For 10 crystals that contain oxygen, the table shows the effective hole mass and band gap. These were obtained from PBE calculations in Quantum ESPRESSO.

```
crystal             hole mass (mₑ)  band gap (eV)
Li16Sb2N8O (R-3)             0.835            2.4
NbBO4 (I4_1/amd)             1.903            2.6
Si3CO8 (P3)                  1.791            5.6
RbLiNb2O6 (R3)               3.115            4.0
TiGe3O8 (Immm)               1.546            1.6
Cd2SO4 (P2/c)                0.599            1.7
La2YTaO7 (Cmmm)              2.153            3.3
ZrHfPb2O6 (P4mm)             0.625            2.3
LaPO4 (Cmcm)                 1.918            4.0
Mg2ScNbO6 (P4/mmm)           1.783            1.0
```

The band gap is largest for Si3CO8, with 5.6 eV. It is smallest for Mg2ScNbO6, with 1.0 eV. As a tendency, the band gap is larger in crystals whose effective hole mass is larger. This does not hold for every pair.

Compare La2YTaO7 with Si3CO8. The effective hole mass is larger for La2YTaO7 (2.153 mₑ) than for Si3CO8 (1.791 mₑ). Still, the band gap of La2YTaO7 is smaller, at 3.3 eV against 5.6 eV. For Si3CO8 and Mg2ScNbO6, the effective hole mass is nearly the same, 1.791 mₑ against 1.783 mₑ. The band gap differs clearly, 5.6 eV against 1.0 eV.

PBE usually gives band gaps that are smaller than measured.